# Calculated mean nearest-neighbour distance and surface energy of films with (11-20) faces

The table below holds 10 films with (11-20) faces. Its columns give the mean nearest-neighbour distance and surface energy. The values come from calculations with PET-OMAD-S in UPET.

```
crystal          crystal structure    film  mean nearest-neighbour distance (Å)  surface energy (J/m²)
PdPtSbI(11-20)                P3m1   8.5 Å                               2.6624                    0.4
SrSi2(11-20)             CdI2 type   9.9 Å                               2.6568                    0.7
SnPbSeS(11-20)                 R3m   6.4 Å                               2.6476                    0.5
Mg4TeSe3(11-20)                R3m  10.8 Å                               2.5548                    0.4
WP(11-20)                  WC type  11.3 Å                               2.4223                    2.5
Si7Pb(11-20)                   R3m   3.9 Å                               2.3698                    0.9
AlGaInP3(11-20)               P3m1   6.0 Å                               2.3674                    0.9
Ga2AsP(11-20)                  R3m   5.9 Å                               2.3643                    0.8
LiCuBrCl(11-20)               P3m1  11.6 Å                               2.3081                    0.0
Ga2PN(11-20)                   R3m   3.5 Å                               1.9615                    0.5
```

There is no clear tendency linking the mean nearest-neighbour distance to the surface energy here. The surface energy is highest for WP(11-20) (2.5 J/m²). It is lowest for LiCuBrCl(11-20) (0.0 J/m²).